Included here are 6 films that contain gallium, each with its work function and density of states near the Fermi level. The calculations were carried out in GPAW at the SCAN level. All structures were relaxed with PBEsol in an earlier step, and were not relaxed again for these calculations.

```
crystal	crystal structure	film	work function (eV)	DOS within 0.2 eV of the Fermi level (states/eV per atom)
Lu2MgGa(110)	Heusler	10.0 Å	3.9	0.6
GaInTe2(11-20)	R-3m	8.4 Å	4.7	0.4
Ga6Cu5Pt4(110)	–	10 Å, Pt at the surface	5.1	0.5
TiGa(101)	P4/mmm	9.1 Å	4.4	0.9
Li2Ga(010)	Cmcm	18.7 Å	3.7	0.3
TiGaSb(100)	Fdd2	6.6 Å	4.2	0.7
```

TiGa(101) has the highest density of states near the Fermi level of all entries, at 0.9 states/eV per atom. At the other end is Li2Ga(010), with 0.3 states/eV per atom. Within this table, density of states near the Fermi level and work function show no clear relationship.